# Crystals of space group R-3m: band gap and effective electron mass

For 9 crystals of space group R-3m, the band gap and effective electron mass were calculated at the mBJ level using VASP. The results are collected in the following table. Before the calculations, each structure was relaxed using PBEsol. The mean atomic mass column is derived from the formula of each crystal, not calculated.

| crystal | band gap (eV) | mean atomic mass (u) | electron mass (mₑ) |
|---|---|---|---|
| NaSbS2 | 1.65 | 52 | 0.3 |
| SiGe5N8 | 3.54 | 36 | 0.4 |
| ZnSiN2 | 3.66 | 30 | 0.5 |
| RhAgO2 | 1.05 | 61 | 0.8 |
| RbNaI2O8 | 4.97 | 41 | 1.0 |
| CsNaI2O8 | 4.97 | 45 | 1.0 |
| KNaI2O8 | 4.98 | 37 | 1.0 |
| NaScO2 | 5.56 | 25 | 1.6 |
| MgNiO2 | 4.92 | 29 | 2.4 |

The largest effective electron mass in the table belongs to MgNiO2, with 2.4 mₑ. The smallest belongs to NaSbS2, with 0.3 mₑ. The effective electron mass and the band gap tend to rise together: where the effective electron mass is larger, the band gap is usually larger too. Compare MgNiO2 and KNaI2O8: the effective electron mass is 2.4 mₑ for MgNiO2 and 1.0 mₑ for KNaI2O8, so MgNiO2 has the larger effective electron mass. Its band gap, however, is smaller: 4.92 eV against 4.98 eV.